## Distance to the site's neighbours and change in volume per atom of arsenic-doped crystals

Each row gives the calculated distance to the site's neighbours and change in volume per atom of one of 16 arsenic-doped crystals (PET-OMAD-S+D3(BJ), UPET).

\begin{tabular}{lrrrr}
\hline
crystal & crystal structure & defect & mean distance to neighbours (Å) & change in volume (\%) \\
\hline
Sb2Se3 & R-3m & As-doped, cell of 35 atoms & 2.8511 & -0.796 \\
BiSbTe3 & R-3m & As-doped, cell of 30 atoms & 2.7554 & -1.603 \\
Cd2SeS & R-3m & As-doped, cell of 28 atoms & 2.7087 & 0.776 \\
In2SbP & P-4m2 & As-doped, cell of 32 atoms & 2.6092 & -1.276 \\
WMoTe2Se2 & P-6m2 & As-doped, cell of 24 atoms & 2.5609 & -0.567 \\
WMoSe4 & P-6m2 & As-doped, cell of 24 atoms & 2.5491 & -0.423 \\
WMoSe2S2 & P-6m2 & As-doped, cell of 24 atoms & 2.5485 & 0.500 \\
WSeS & P3m1 & As-doped, cell of 48 atoms & 2.5460 & 0.337 \\
Mo2SeS3 & Pmn2\_1 & As-doped, cell of 24 atoms & 2.5453 & 0.525 \\
MoSeS & P3m1 & As-doped, cell of 36 atoms & 2.5387 & -0.301 \\
Hg4Te3S & P-43m & As-doped, cell of 32 atoms & 2.5321 & -1.497 \\
CdS & zinc blende & As-doped, cell of 32 atoms & 2.5276 & 0.809 \\
MgZnCdTe3 & P6\_3mc & As-doped, cell of 36 atoms & 2.4991 & -1.185 \\
Ti4GeC3 & P-43m & As-doped, cell of 32 atoms & 2.3805 & -0.061 \\
Zn3Hg2S5 & R3m & As-doped, cell of 30 atoms & 2.3787 & 0.913 \\
KBi2SbO6 & R3 & As-doped, cell of 40 atoms & 1.8934 & -1.511 \\
\hline
\end{tabular}

As-doped Sb2Se3 has the largest distance to the site's neighbours in the table, 2.8511 Å, and As-doped KBi2SbO6 the smallest, 1.8934 Å. In this table, distance to the site's neighbours and change in volume per atom show no clear relation. Similar in distance to the site's neighbours, at 2.5609 Å and 2.5485 Å, As-doped WMoTe2Se2 and As-doped WMoSe2S2 differ clearly in change in volume per atom, at -0.567 % and 0.500 %.